Calculated effective electron mass and minimum direct gap for 10 crystals of four elements follow. Method: PBE+U, program: GPAW. All structures were relaxed with PBE before these calculations. Mean atomic mass follows directly from composition and needs no calculation.

| crystal | electron mass (mₑ) | mean atomic mass (u) | minimum direct gap (eV) |
|---|---|---|---|
| Li3SbAs2O6 (C2/m) | 0.4 | 32.37 | 0.7 |
| TaNbCu2O6 (R3) | 0.7 | 49.69 | 1.2 |
| GaInCu2O4 (P-3m1) | 0.4 | 46.95 | 1.4 |
| MgCd2SnO4 (Pmm2) | 0.6 | 53.98 | 1.7 |
| AlInCu2O4 (P-3m1) | 0.5 | 41.61 | 1.8 |
| Cs2BiPO4 (C2) | 1.0 | 71.22 | 1.9 |
| TaNbAg2O6 (R3) | 0.9 | 58.56 | 2.1 |
| Cs2BiAsO4 (C2) | 0.9 | 76.71 | 2.4 |
| AlGaCu2O4 (P-3m1) | 0.5 | 35.97 | 2.6 |
| ScAlCu2O4 (P-3m1) | 0.5 | 32.88 | 2.8 |

Mean effective electron mass: 0.5 mₑ for the 5 crystals that contain copper, 0.8 mₑ for the rest. A larger effective electron mass generally goes with a higher mean atomic mass, though not in every case. An exception: ScAlCu2O4 has a larger effective electron mass than GaInCu2O4 (0.5 mₑ, 0.4 mₑ), while its mean atomic mass of 32.88 u is lower than the 46.95 u of GaInCu2O4.